The gap between filled and empty levels and maximum atomic spin moment of 9 point defects in crystals that contain oxygen were computed at the HSE03 level with the unnamed code. The table below collects the results. Structural relaxation had been done earlier with PBE, and those structures were used as input.

```
crystal   crystal structure                                      defect  gap between filled and empty levels (eV)  max. spin moment of an atom (μB)
LiTaO3                  R3c           Li interstitial, cell of 41 atoms                                       0.0                               0.1
Mg2SnO4                Imma                  Ga-doped, cell of 28 atoms                                       0.0                               0.3
ZnAlInO4                R3m                Zn vacancy, cell of 48 atoms                                       0.1                               0.4
CuAsH2O4             Pna2_1   H vacancy (site 2 of 2), cell of 31 atoms                                       0.2                               0.4
HfGeO4               I4_1/a                  Bi-doped, cell of 24 atoms                                       0.7                               0.2
LaYAl2O6               Imm2                  Hg-doped, cell of 40 atoms                                       0.9                               0.2
Mg4Zn3O7               C2/m                   N-doped, cell of 42 atoms                                       1.1                               0.5
BiFeO3                  R3c                 O vacancy, cell of 29 atoms                                       1.2                               3.9
TiSiO4                   P2  Ti vacancy (site 2 of 2), cell of 35 atoms                                       1.9                               0.8
```

Crystals with a larger gap between filled and empty levels mostly had a larger maximum atomic spin moment as well. Against this tendency, the maximum atomic spin moment of Hg-doped LaYAl2O6 (0.2 μB) was smaller than that of the Zn vacancy in ZnAlInO4 (0.4 μB), even though its gap between filled and empty levels was larger (0.9 eV against 0.1 eV). Of all entries, the maximum atomic spin moment of the O vacancy in BiFeO3 was largest (3.9 μB), and that of the Li interstitial in LiTaO3 was smallest (0.1 μB).